The densities of states near the Fermi level of 10 crystals of four elements are shown below. They were computed with Elk at the PBEsol level. All structures were first relaxed with PBE. The values were then calculated on these structures. The column for mean atomic mass is taken from the formula of each crystal. It is not a calculated result.

| crystal | structure | DOS within 0.2 eV of the Fermi level (states/eV per atom) | mean atomic mass (u) |
|---|---|---|---|
| Cr4AlGaC2 | P-6m2 | 0.84 | 41.09 |
| Sr2TiRuO6 | I4/m | 0.57 | 42.02 |
| HfTiMoN3 | P3m1 | 0.53 | 60.72 |
| HfTi2WSi4 | Pm | 0.54 | 71.30 |
| HfTiTaN3 | P3m1 | 0.39 | 74.89 |
| CoNi2Pt2Si4 | P3m1 | 0.49 | 75.42 |
| Ta2NbCN2 | Amm2 | 0.24 | 82.47 |
| CdSnSeS | P4/mmm | 0.19 | 85.54 |
| Li2ZnAg4Pb | R-3m | 0.28 | 89.74 |
| La4InSi4Sn | P4/m | 0.45 | 90.15 |

The table shows a tendency. The higher the mean atomic mass, the lower the density of states near the Fermi level, in most cases. Compare La4InSi4Sn and Ta2NbCN2. The mean atomic mass is 90.15 u for La4InSi4Sn and 82.47 u for Ta2NbCN2. The density of states near the Fermi level is 0.45 states/eV per atom for La4InSi4Sn and 0.24 states/eV per atom for Ta2NbCN2. So La4InSi4Sn has the higher mean atomic mass but the higher density of states near the Fermi level.